## Crystals of space group P2/m and their calculated lattice parameter b and volume per atom

The table summarizes the lattice parameter b and volume per atom computed for 17 crystals of space group P2/m, using the PBE+D3(BJ) method as implemented in GPAW.

| crystal | b (Å) | volume per atom (Å³) |
|---|---|---|
| NbVSe4 | 3.385 | 19.89 |
| NbGaS4 | 3.422 | 19.41 |
| GaCuCl4 | 3.546 | 21.03 |
| TiPtSe2S2 | 3.546 | 19.70 |
| ScNbSe4 | 3.571 | 22.14 |
| TiPtSn2S8 | 3.573 | 20.20 |
| TiSnSe2S2 | 3.573 | 21.85 |
| ZrWTe2Se2 | 3.589 | 23.41 |
| PtSnS4 | 3.630 | 19.98 |
| HfSnSe2S2 | 3.693 | 23.81 |
| ZrSnSe2S2 | 3.697 | 23.54 |
| HfPtSe4 | 3.743 | 22.40 |
| As4Te3S3 | 3.825 | 23.30 |
| YCuCl4 | 3.827 | 23.79 |
| NiSbTe4 | 3.985 | 25.72 |
| BiSbTeSe2 | 4.159 | 28.87 |
| Bi4Te3S3 | 4.186 | 29.51 |

In most cases, the lattice parameter b is larger where the volume per atom is larger. One counterexample is found in ScNbSe4, whose volume per atom is larger than that of PtSnS4 (22.14 Å³ against 19.98 Å³) while its lattice parameter b is smaller (3.571 Å against 3.630 Å). In the series TiSnSe2S2 21.85 Å³, ZrSnSe2S2 23.54 Å³, HfSnSe2S2 23.81 Å³, where a single element is replaced by the next member down its group, the volume per atom increases at every step. The upper end of the volume per atom range is occupied by Bi4Te3S3 (29.51 Å³) and the lower end by NbGaS4 (19.41 Å³). The mean volume per atom is 26.16 Å³ for the 5 members that contain tellurium and 21.48 Å³ for the remainder of the set.